We calculated the band gaps of 13 crystals of space group Cm. The method was GLLB-SC. The program was GPAW. The results are collected in the table below. Before these calculations, the structures were relaxed. The method used for that step was PBEsol. Note the mean atomic mass in the table. It depends only on the formula and is not a calculation result.

```
crystal	mean atomic mass (u)	band gap (eV)
HfTi3O8	37.5	5.13
YSc5InN7	37.6	1.84
In2SiGeO7	40.2	4.89
Ga3InO6	42.0	3.57
B4SbAs3	48.7	1.28
GaAl3As4	56.3	2.33
Si4Ge5Sn	59.4	0.59
Zn4Se3S	66.3	2.60
K4AgAuSbAs	82.2	2.47
Sn2P2IBr	84.4	0.93
Ge2SnTe3	107.8	0.48
GeSnTe2	111.6	0.47
Cd7HgTe8	125.5	1.17
```

Now compare the mean atomic mass with the band gap. Crystals with a higher mean atomic mass mostly have a smaller band gap. This is a tendency, not a strict rule. Take Zn4Se3S and YSc5InN7 as a counterexample. Their mean atomic mass values are 66.3 u and 37.6 u. Their band gap values are 2.60 eV and 1.84 eV. So Zn4Se3S has the higher mean atomic mass, but its band gap is larger.